Change in volume per atom, distance to the site's neighbours and density of states near the Fermi level across silver-doped crystals

Here we give the change in volume per atom, distance to the site's neighbours and density of states near the Fermi level for 14 silver-doped crystals. These are calculated values, obtained with r2SCAN in the unnamed code.

```
crystal	crystal structure	defect	change in volume (%)	mean distance to neighbours (Å)	DOS within 0.4 eV of the Fermi level (states/eV per atom)
Bi	R-3m	Ag-doped, cell of 32 atoms	-2.26	3.186	0.273
ZnPb	CsCl type	Ag-doped, cell of 32 atoms	0.15	3.158	0.421
Ta2Si	I4/mcm	Ag-doped, cell of 24 atoms	0.05	3.028	0.513
In3Pd2	P-3m1	Ag-doped, cell of 30 atoms	0.78	2.928	0.255
In2AuSn2	C222	Ag-doped, cell of 30 atoms	0.25	2.899	0.383
Mo	bcc	Ag-doped, cell of 32 atoms	0.29	2.797	0.617
CuAu	P4/mmm	Ag-doped, cell of 32 atoms	-0.06	2.751	0.262
PtRu5	P-6m2	Ag-doped, +1.5% biaxial strain in the (0001) plane, cell of 24 atoms	0.53	2.742	1.022
CaPd5	P6/mmm	Ag-doped, cell of 36 atoms	0.52	2.710	0.759
NiSi	Pnma	Ag-doped, cell of 32 atoms	2.53	2.581	0.279
CoCuSi4	R-3m	Ag-doped, cell of 24 atoms	3.31	2.526	0.256
TaC	rock salt	Ag-doped, cell of 54 atoms	0.64	2.345	0.272
NiB	Cmcm	Ag-doped, cell of 24 atoms	4.12	2.298	0.318
VO2	P4_2/mnm	Ag-doped, cell of 24 atoms	6.84	2.215	0.291
```

The density of states near the Fermi level ranges from 0.255 states/eV per atom for Ag-doped In3Pd2 to 1.022 states/eV per atom for Ag-doped PtRu5. The density of states near the Fermi level and the change in volume per atom appear to vary independently here.